Calculation setup: PBE+D3(BJ), code VASP. The table gives mean nearest-neighbour distance, density of states near the Fermi level and Fermi velocity for 15 elemental crystals.

<table>
<tr><th>crystal</th><th>mean nearest-neighbour distance (Å)</th><th>DOS within 0.2 eV of the Fermi level (states/eV per atom)</th><th>mean Fermi velocity (×10⁵ m/s)</th></tr>
<tr><td>Cs (fcc)</td><td>5.3892</td><td>1.3</td><td>5.398</td></tr>
<tr><td>Rb (fcc)</td><td>4.9496</td><td>0.9</td><td>7.179</td></tr>
<tr><td>Bi (bcc)</td><td>3.3912</td><td>0.6</td><td>13.740</td></tr>
<tr><td>Tl (fcc)</td><td>3.4610</td><td>0.6</td><td>10.625</td></tr>
<tr><td>Sn (bcc)</td><td>3.2418</td><td>0.6</td><td>14.910</td></tr>
<tr><td>Sn (I4/mmm)</td><td>3.2667</td><td>0.5</td><td>15.442</td></tr>
<tr><td>Sn (fcc)</td><td>3.3593</td><td>0.5</td><td>15.028</td></tr>
<tr><td>Te (C2/m)</td><td>3.1292</td><td>0.5</td><td>8.955</td></tr>
<tr><td>Se (Pm-3m)</td><td>2.7928</td><td>0.5</td><td>16.349</td></tr>
<tr><td>Sn (I4_1/amd)</td><td>3.0284</td><td>0.5</td><td>12.785</td></tr>
<tr><td>Tl (bcc)</td><td>3.3702</td><td>0.5</td><td>12.458</td></tr>
<tr><td>Al (hcp)</td><td>2.7956</td><td>0.4</td><td>14.774</td></tr>
<tr><td>Mg (hcp)</td><td>3.1058</td><td>0.4</td><td>9.179</td></tr>
<tr><td>Ag (bcc)</td><td>2.8045</td><td>0.3</td><td>13.781</td></tr>
<tr><td>Ag (fcc)</td><td>2.8780</td><td>0.3</td><td>14.192</td></tr>
</table>

The largest mean nearest-neighbour distance in the table belongs to Cs (5.3892 Å), the smallest to Se (2.7928 Å). In most cases, the crystal with the higher density of states near the Fermi level also has the larger mean nearest-neighbour distance. Compare Se with Mg: density of states near the Fermi level 0.5 states/eV per atom against 0.4 states/eV per atom, so Se has the higher density of states near the Fermi level. Its mean nearest-neighbour distance, 2.7928 Å, is still smaller than the 3.1058 Å of Mg.